Calculated change in volume per atom, substitution energy and distance to the site's neighbours for cadmium-doped crystals that contain oxygen

The table below lists the change in volume per atom, substitution energy and distance to the site's neighbours of 9 cadmium-doped crystals that contain oxygen. All values were calculated with r2SCAN+rVV10 in the unnamed plane-wave code.

```
crystal,crystal structure,defect,change in volume (%),substitution energy (eV),mean distance to neighbours (Å)
MgZnGeSnO6,R3,"Cd-doped, cell of 40 atoms",2.034,0.89,2.14
TiZnO3,R3c,"Cd-doped, cell of 40 atoms",1.468,0.89,2.28
Mg2GeO4,spinel,"Cd-doped, cell of 56 atoms",1.596,4.31,2.22
Li2O,Pnma,"Cd-doped, cell of 48 atoms",6.710,5.01,2.34
AlAgO2,Pna2_1,"Cd-doped, cell of 32 atoms",2.601,7.29,2.15
Si2N2O,Cmc2_1,"Cd-doped, cell of 40 atoms",2.269,9.14,2.12
PbTiO3,P4mm,"Cd-doped, cell of 40 atoms",5.880,9.47,2.20
SrTiO3,I4/mcm,"Cd-doped, cell of 40 atoms",2.646,10.84,2.12
Ta2O5,C2/c,"Cd-doped, cell of 28 atoms",2.710,12.56,2.23
```

As a rule, crystals with a larger change in volume per atom also have a higher substitution energy, though the tendency is not strict. Cd-doped Li2O and Cd-doped SrTiO3 show an exception. The change in volume per atom is larger for Cd-doped Li2O (6.710 %, against 2.646 % for Cd-doped SrTiO3), yet the substitution energy of Cd-doped Li2O is lower: 5.01 eV against 10.84 eV. The defects are treated as neutral, and the pure elements serve as the source and sink of the exchanged atoms.